# Results: density, elastic constant C44, elastic constant C12 and elastic constant C11 of elemental crystals

Calculated values of density, elastic constant C44, elastic constant C12 and elastic constant C11 are given for 10 elemental crystals. All calculations were carried out in VASP at the rSCAN level.

```
crystal  structure  density (g/cm³)  C44 (GPa)  C12 (GPa)  C11 (GPa)
C          diamond            3.549        594      122.8     1123.1
Ir             fcc           22.314        273      251.2      626.2
Re             fcc           20.981        220      299.3      585.5
Rh             fcc           12.438        197      201.1      445.7
Ta             bcc           16.647         73      168.5      271.1
Pd             fcc           11.857         66      173.8      218.0
Au             fcc           18.645         30      147.8      172.3
Ag             fcc           10.402         47       94.9      127.6
Ag             bcc           10.314         59      106.2       96.5
Li             fcc            0.547         11       11.4       15.1
```

The densities range from 0.547 g/cm³ for Li to 22.314 g/cm³ for Ir. In general, the elastic constant C12 is higher where the density is higher. This does not hold for Au compared with Rh. With a higher density, 18.645 g/cm³ versus 12.438 g/cm³, Au nonetheless has a lower elastic constant C12, 147.8 GPa versus 201.1 GPa. A further exception is found for Ag (fcc) and C: Ag (fcc) has the higher density (10.402 g/cm³ against 3.549 g/cm³), yet its elastic constant C12 is lower than that of C (94.9 GPa against 122.8 GPa).